Density and lattice parameter c of crystals of the NiAs type, computed values

The density and lattice parameter c of the 14 crystals of the NiAs type in the following table are calculated values, obtained with r2SCAN+D3(BJ) as implemented in GPAW 26.7.0. The mean atomic mass is fixed by the formula of each crystal and is therefore not a calculated quantity.

| crystal | mean atomic mass (u) | density (g/cm³) | c (Å) |
|---|---|---|---|
| GaN | 41.9 | 7.2 | 5.041 |
| CdSe | 95.7 | 7.0 | 6.618 |
| GeC | 42.3 | 6.8 | 5.161 |
| GaTe | 98.7 | 6.6 | 7.036 |
| ZnSe | 72.2 | 6.5 | 6.088 |
| GaAs | 72.3 | 6.4 | 6.290 |
| GaSe | 74.3 | 6.1 | 6.661 |
| BeTe | 68.3 | 6.0 | 5.987 |
| ZnS | 48.7 | 5.0 | 5.848 |
| AsS | 53.5 | 4.8 | 7.098 |
| GaS | 50.9 | 4.8 | 6.422 |
| MgSe | 51.6 | 4.3 | 6.378 |
| AlN | 20.5 | 4.1 | 4.832 |
| BN | 12.4 | 3.9 | 3.990 |

There is a general tendency for the lattice parameter c to be larger in crystals whose mean atomic mass is higher. The tendency does not hold for every pair. CdSe has the higher mean atomic mass (95.7 u against 53.5 u for AsS), yet its lattice parameter c of 6.618 Å is smaller than that of AsS, at 7.098 Å.

Taken separately, the 3 crystals that contain nitrogen average 4.621 Å in lattice parameter c, and the rest average 6.326 Å. Going down the group in the series BN 3.990 Å, AlN 4.832 Å, GaN 5.041 Å, the lattice parameter c rises at each step. Among the entries, AsS has the largest lattice parameter c at 7.098 Å, while BN has the smallest, at 3.990 Å.